Calculations with PET-OMat-S in UPET supply the defect formation energy and outward shift of the neighbours of 14 point defects in crystals that contain arsenic, which the following table sets side by side.

| crystal | crystal structure | defect | defect formation energy (eV) | mean outward shift of neighbours (Å) |
|---|---|---|---|---|
| AlGaAsN | P3m1 | Ga vacancy (4-fold site), cell of 31 atoms | 0.35 | 0.379 |
| AlInSbAs | Pmm2 | As vacancy, cell of 31 atoms | 2.70 | −0.087 |
| Al5GaAs6 | Cm | As vacancy (site 4 of 6), cell of 35 atoms | 3.38 | −0.168 |
| GaIn5As5P | P3m1 | As vacancy (site 5 of 5), cell of 35 atoms | 2.04 | −0.204 |
| Ga3As2P | Imm2 | As-on-Ga antisite (next to 2 As and 2 P), cell of 30 atoms | 2.01 | 0.134 |
| Al2Ga3AsP4 | Cm | P vacancy (site 3 of 4), cell of 29 atoms | 3.63 | −0.113 |
| Ta2Nb2AsP3 | Cm | As-on-P antisite (site 2 of 3), cell of 24 atoms | 0.84 | 0.046 |
| GaB2AsN2 | Cm | B vacancy (2-fold site), cell of 35 atoms | 0.49 | 0.356 |
| Al4SbAs3 | P-42m | Al vacancy, +1.5% biaxial strain in the (001) plane, cell of 63 atoms | 3.06 | −0.287 |
| Ga2AsP | R3m | P-on-Ga antisite (next to 1 Ga and 3 P), cell of 28 atoms | 1.80 | −0.045 |
| Al3SbAs2 | Imm2 | As vacancy, cell of 29 atoms | 3.69 | −0.168 |
| AlGa2As3 | Imm2 | As-on-Ga antisite, −1% biaxial strain in the (001) plane, cell of 30 atoms | 1.95 | 0.125 |
| Na6AsPS8 | P-4 | Na vacancy (site 3 of 4), cell of 31 atoms | 2.60 | 0.059 |
| Al2In3As4P | R3m | P-on-As antisite (next to 1 Al and 3 In), cell of 30 atoms | −0.15 | −0.068 |

Between the Al vacancy in Al4SbAs3, at −0.287 Å, and the Ga vacancy in AlGaAsN, at 0.379 Å, lie the outward shifts of the neighbours of all the other crystals. The table shows an opposing tendency: a higher defect formation energy usually goes with a smaller outward shift of the neighbours. The trend does not hold for the As-on-Ga antisite in Ga3As2P and the P-on-As antisite in Al2In3As4P. The defect formation energy of the As-on-Ga antisite in Ga3As2P (2.01 eV) exceeds that of the P-on-As antisite in Al2In3As4P (−0.15 eV), while the outward shift of the neighbours of the As-on-Ga antisite in Ga3As2P (0.134 Å) is larger than the −0.068 Å of the P-on-As antisite in Al2In3As4P. The As vacancy in GaIn5As5P and the As-on-Ga antisite in Ga3As2P have nearly the same defect formation energy, 2.04 eV and 2.01 eV, but clearly different outward shifts of the neighbours, −0.204 Å and 0.134 Å. The defects are neutral, and their energies refer to atoms exchanged with the pure elements.